Calculations with PET-MAD-S 1.6+D3(BJ) in UPET 0.3.1 provided the bulk modulus and transverse speed of sound of the 6 crystals that contain arsenic collected in the following table.

| crystal | bulk modulus (GPa) | transverse speed of sound (km/s) |
|---|---|---|
| InAsS4 (I-4) | 23.52 | 1.89 |
| AlIn4As5 (R3m) | 60.68 | 2.25 |
| AlInAsP (P3m1) | 68.36 | 2.78 |
| Al4SbAs3 (Amm2) | 63.91 | 3.03 |
| RuAs2 (Pnnm) | 147.42 | 3.76 |
| Al2B3As4P (Cm) | 101.66 | 4.18 |

The table shows a tendency for the transverse speed of sound to increase along with the bulk modulus, such that crystals with a higher bulk modulus mostly have a higher transverse speed of sound. One deviation concerns AlInAsP and Al4SbAs3. The bulk modulus is higher for AlInAsP, at 68.36 GPa against 63.91 GPa, but the transverse speed of sound of AlInAsP, 2.78 km/s, is lower than that of Al4SbAs3, 3.03 km/s. The highest bulk modulus in the table belongs to RuAs2, with 147.42 GPa. The lowest bulk modulus is that of InAsS4, with 23.52 GPa.